The table lists band gap and mean nearest-neighbour distance for 15 films with (110) faces that contain arsenic. We compute every value with PBE, running Quantum ESPRESSO.

```
crystal        crystal structure                     film  band gap (eV)  mean nearest-neighbour distance (Å)
In2SbAs(110)                   –   9 Å, As at the surface            0.6                                 2.74
In2BiAs(110)                   –  10 Å, As at the surface            0.2                                 2.78
Ga2AsP(110)               Pmc2_1                    3.4 Å            2.0                                 2.35
Cd2As2O7(110)               C2/m                    5.6 Å            1.9                                 1.82
Al3SbAs2(110)                  –  12 Å, Sb at the surface            0.5                                 2.49
TaAsP(110)                  C2/m                   12.3 Å            0.0                                 2.55
InAs(110)            zinc blende                   10.9 Å            0.6                                 2.66
Ga2SbAs(110)                   –   9 Å, As at the surface            0.6                                 2.56
Al3As2N(110)                   –   12 Å, N at the surface            0.0                                 2.21
AlAs(110)            zinc blende                   22.3 Å            1.0                                 2.47
In2AsP(110)                    –   8 Å, As at the surface            1.1                                 2.58
MnNiAs(110)         half-Heusler                    4.0 Å            0.0                                 2.36
Al3As2P(110)                   –   12 Å, P at the surface            1.0                                 2.42
BaNi2As2(110)               C2/m                   11.8 Å            0.0                                 2.50
Mo5As4(110)                 I4/m                   20.5 Å            0.0                                 2.54
```

If we plot mean nearest-neighbour distance against band gap for these crystals, we get no clear pattern. In2BiAs(110) has the largest mean nearest-neighbour distance in the table, 2.78 Å, and Cd2As2O7(110) has the smallest, 1.82 Å.